Crystals that contain magnesium: calculated formation energy and volume per atom

This table gives formation energy and volume per atom for 11 crystals that contain magnesium. The values are not measured. They were calculated with PBE, using SIESTA.

```
crystal         structure  formation energy (eV/atom)  volume per atom (Å³)
MgZn4GaOs2           R-3m                        0.14                 14.56
Ba2Ca2LiMg3Zn4         Pm                       -0.12                 25.60
MgZn2HgSe2S2           P1                       -0.74                 24.82
MgHgNF               P3m1                       -0.90                 16.66
Mg2TiGeS6              R3                       -1.01                 19.95
Mg3HgS4                Cm                       -1.18                 24.38
Mg2ZnCdO4          P4/mmm                       -1.93                 11.14
Sr2MgBiO6           Fm-3m                       -1.96                 14.41
Mg2ZrSnO6          P4/mmm                       -1.99                 13.63
MgZnO2              P-6m2                       -2.06                 11.69
MgSc4ZnN4F4         F-43m                       -2.27                 13.36
```

The highest formation energy in the table belongs to MgZn4GaOs2 (0.14 eV/atom), and the lowest to MgSc4ZnN4F4 (-2.27 eV/atom). In general, the formation energy is higher where the volume per atom is larger, although there are exceptions. The tendency does not hold for Mg3HgS4 and MgZn4GaOs2. For Mg3HgS4, the volume per atom is 24.38 Å³ and the formation energy is -1.18 eV/atom. For MgZn4GaOs2, they are 14.56 Å³ and 0.14 eV/atom. So Mg3HgS4 has the larger volume per atom but the lower formation energy. Mg2ZrSnO6 and Mg2ZnCdO4 break the tendency too. The volume per atom of Mg2ZrSnO6 is larger, at 13.63 Å³ compared with 11.14 Å³ for Mg2ZnCdO4, but its formation energy is lower, at -1.99 eV/atom compared with -1.93 eV/atom. If we take the 4 crystals that contain oxygen, their average formation energy is -1.98 eV/atom. The remaining crystals average -0.87 eV/atom. Compare MgZn4GaOs2 and Sr2MgBiO6. Their volumes per atom are close, 14.56 Å³ against 14.41 Å³. Their formation energies are not: 0.14 eV/atom against -1.96 eV/atom.